## Calculated maximum atomic spin moment, distance to the site's neighbours and maximum gap near the Fermi level of point defects in crystals that contain aluminium

Calculated with LDA in VASP 6.6.1, the maximum atomic spin moment, distance to the site's neighbours and maximum gap near the Fermi level of 6 point defects in crystals that contain aluminium are collected in the table below.

| crystal | crystal structure | defect | max. spin moment of an atom (μB) | mean distance to neighbours (Å) | max. gap near the Fermi level (eV) |
|---|---|---|---|---|---|
| ScAlO3 | R3c | Ge-doped, cell of 40 atoms | 0.310 | 2.024 | 3.743 |
| AlN | wurtzite | C-doped, cell of 36 atoms | 0.269 | 1.942 | 3.692 |
| CsAlO2 | Fd-3m | Zn-doped, cell of 32 atoms | 0.142 | 1.898 | 4.396 |
| Al2O3 | R-3 | Sn-doped, cell of 40 atoms | 0.326 | 2.140 | 4.064 |
| ScAl5N6 | R3 | Zn-doped, cell of 48 atoms | 0.218 | 2.005 | 3.619 |
| LuAlO3 | R32 | 16.7% P | 0.322 | 2.725 | 1.846 |

By and large, distance to the site's neighbours increases along with maximum atomic spin moment across these crystals. Against the tendency, C-doped AlN shows a larger maximum atomic spin moment than Zn-doped ScAl5N6 (0.269 μB vs. 0.218 μB), while its distance to the site's neighbours is smaller (1.942 Å vs. 2.005 Å).